Crystals that contain hafnium: Young's modulus, elastic constant C44 and elastic constant C11

For 9 crystals that contain hafnium, the Young's modulus, elastic constant C44 and elastic constant C11 were calculated with SevenNet-l3i5. The calculations were run in SevenNet 0.13.0, and the results are collected in the table.

```
crystal     structure  Young's modulus (GPa)  C44 (GPa)  C11 (GPa)
HfTi2CN2         P3m1                    361        158      437.0
HfTiN2          P-6m2                    332         92      468.4
ZrHf3N4         Pm-3m                    311         93      491.8
HfAl4C4         P-3m1                    290        112      349.8
SrHfAl2O6      P4/mmm                    287        123      311.6
HfMoCN         P4/mmm                    285         71      414.0
Sr2CaHf3O9     P4/mmm                    232         68      344.7
NaHf2BiO6       Fm-3m                    195         52      335.6
HfCu        CsCl type                     93         48      160.7
```

Among the listed crystals, the Young's modulus is highest for HfTi2CN2, at 361 GPa, and lowest for HfCu, at 93 GPa. In general, the Young's modulus is higher where the elastic constant C44 is higher. SrHfAl2O6 and HfTiN2 go against this. Although the elastic constant C44 of SrHfAl2O6 (123 GPa) is higher than that of HfTiN2 (92 GPa), a lower Young's modulus is obtained for SrHfAl2O6: 287 GPa against 332 GPa. Averaged over the 4 crystals that contain nitrogen, the Young's modulus is 322 GPa. For the remaining crystals, the average is 219 GPa. Whether every one of these crystals can actually be made is not shown by such calculations, and some are known only on paper.